Calculations with PBE in VASP provided the mean nearest-neighbour distance and minimum direct gap of 15 films with (010) faces, which are summarized in the table below.

```
crystal           crystal structure    film  mean nearest-neighbour distance (Å)  minimum direct gap (eV)
NaAlO2(010)                  Pna2_1   7.1 Å                                 1.86                      3.0
TiO2(010)                      Pbca   9.3 Å                                 1.85                      2.7
Ta2O5(010)                     Cmmm  19.7 Å                                 1.95                      1.9
Al2Ga2AsP3(010)                  Cm   9.8 Å                                 2.37                      1.8
Zn3HgS4(010)                     Cm   9.8 Å                                 2.34                      1.8
HfSn3O8(010)                   Cmmm   6.9 Å                                 2.02                      1.7
ZnCd3Te2Se2(010)                 Cm   8.9 Å                                 2.61                      1.4
Ga3AlN4(010)                     Cm   4.8 Å                                 1.87                      1.4
Ga3AsP2(010)                   Imm2  17.8 Å                                 2.39                      1.2
Zn2Hg3Te4Se(010)                 Cm   6.7 Å                                 2.65                      1.0
AlGaInP3(010)                    Cm   6.0 Å                                 2.39                      0.9
Ga2InN3(010)                   Imm2  10.0 Å                                 1.96                      0.9
Al2GaAs3(010)                  Imm2   6.1 Å                                 2.47                      0.7
AlGaIn2Sb4(010)                  Cm  11.4 Å                                 2.73                      0.6
ZnBi(010)                      Pbca   8.1 Å                                 2.74                      0.5
```

The mean nearest-neighbour distance and the minimum direct gap tend to move in opposite directions: a larger mean nearest-neighbour distance usually comes with a smaller minimum direct gap. Not every pair follows the rule. For ZnCd3Te2Se2(010) the mean nearest-neighbour distance is 2.61 Å and for Ga2InN3(010) it is 1.96 Å, yet the minimum direct gap of ZnCd3Te2Se2(010) (1.4 eV) is larger than that of Ga2InN3(010) (0.9 eV). Among the entries, 4 contain oxygen. Their mean minimum direct gap is 2.3 eV, compared with 1.1 eV for the rest. A similar mean nearest-neighbour distance does not imply a similar minimum direct gap here. For TiO2(010) the mean nearest-neighbour distance is 1.85 Å and the minimum direct gap 2.7 eV, for Ga3AlN4(010) the mean nearest-neighbour distance is 1.87 Å and the minimum direct gap 1.4 eV.